**A table of volume per atom and density for crystals that contain cobalt**

We calculated the volume per atom and density of 14 crystals that contain cobalt with PBE+D3(BJ), using the unnamed code, and collected the results in the table. Unlike the other columns, the mean atomic mass comes from the chemical formula, not from the calculations.

```
crystal  structure  volume per atom (Å³)  mean atomic mass (u)  density (g/cm³)
CoGe          C2/m                  12.9                  65.8             8.45
CoSi         P2_13                  10.5                  43.5             6.87
CoO            R3m                  12.0                  37.5             5.19
CoO        WC type                   9.2                  37.5             6.74
CoO      rock salt                   9.6                  37.5             6.46
GaCo     CsCl type                  11.6                  64.3             9.23
FeCo     CsCl type                  11.2                  57.4             8.50
CoO           R-3m                   9.3                  37.5             6.71
TiCo     CsCl type                  12.7                  53.4             6.96
CoSn        P6/mmm                  16.6                  88.8             8.89
CoSi2     fluorite                  12.4                  38.4             5.12
AlCo     CsCl type                  11.2                  43.0             6.37
CoH      rock salt                   6.1                  30.0             8.11
CoO       wurtzite                  11.2                  37.5             5.56
```

In most cases a crystal with a higher mean atomic mass than another also has a larger volume per atom. An exception is CoSi: its mean atomic mass is higher than that of CoO (R3m) (43.5 u against 37.5 u), yet its volume per atom is smaller (10.5 Å³ against 12.0 Å³). CoSn has the largest volume per atom, 16.6 Å³, and CoH the smallest, 6.1 Å³.